The table lists band gaps for 18 crystals of space group Cmcm, calculated with r2SCAN in Quantum ESPRESSO. Before these calculations, all structures were relaxed with PBEsol. The mean atomic mass depends only on the formula of a crystal and is therefore not part of the calculated results.

```json
[
  {"crystal": "Na2CrO4", "band gap (eV)": 3.184, "mean atomic mass (u)": 23.14},
  {"crystal": "Ca3Mn2O7", "band gap (eV)": 0.492, "mean atomic mass (u)": 28.51},
  {"crystal": "LiCuO", "band gap (eV)": 1.178, "mean atomic mass (u)": 28.83},
  {"crystal": "LiTaO3", "band gap (eV)": 3.881, "mean atomic mass (u)": 47.18},
  {"crystal": "LaY2NbO7", "band gap (eV)": 3.471, "mean atomic mass (u)": 47.42},
  {"crystal": "Y3ReO8", "band gap (eV)": 2.025, "mean atomic mass (u)": 48.41},
  {"crystal": "K2AgP", "band gap (eV)": 1.462, "mean atomic mass (u)": 54.26},
  {"crystal": "BaO2", "band gap (eV)": 2.815, "mean atomic mass (u)": 56.44},
  {"crystal": "La3NbO7", "band gap (eV)": 3.283, "mean atomic mass (u)": 56.51},
  {"crystal": "La3ReO8", "band gap (eV)": 2.166, "mean atomic mass (u)": 60.91},
  {"crystal": "Ti3TaZn2Si2", "band gap (eV)": 0.000, "mean atomic mass (u)": 63.94},
  {"crystal": "CsCuS2", "band gap (eV)": 1.085, "mean atomic mass (u)": 65.14},
  {"crystal": "CsSrCl3", "band gap (eV)": 6.060, "mean atomic mass (u)": 65.38},
  {"crystal": "BaS2", "band gap (eV)": 1.472, "mean atomic mass (u)": 67.15},
  {"crystal": "K2AuP", "band gap (eV)": 1.094, "mean atomic mass (u)": 76.53},
  {"crystal": "Ag2S", "band gap (eV)": 1.458, "mean atomic mass (u)": 82.60},
  {"crystal": "CsAgO", "band gap (eV)": 1.646, "mean atomic mass (u)": 85.59},
  {"crystal": "CsAuO", "band gap (eV)": 1.750, "mean atomic mass (u)": 115.29}
]
```

Sorting the crystals by mean atomic mass does not bring any clear order into their band gaps. The largest band gap in the table belongs to CsSrCl3 (6.060 eV), the smallest to Ti3TaZn2Si2 (0.000 eV).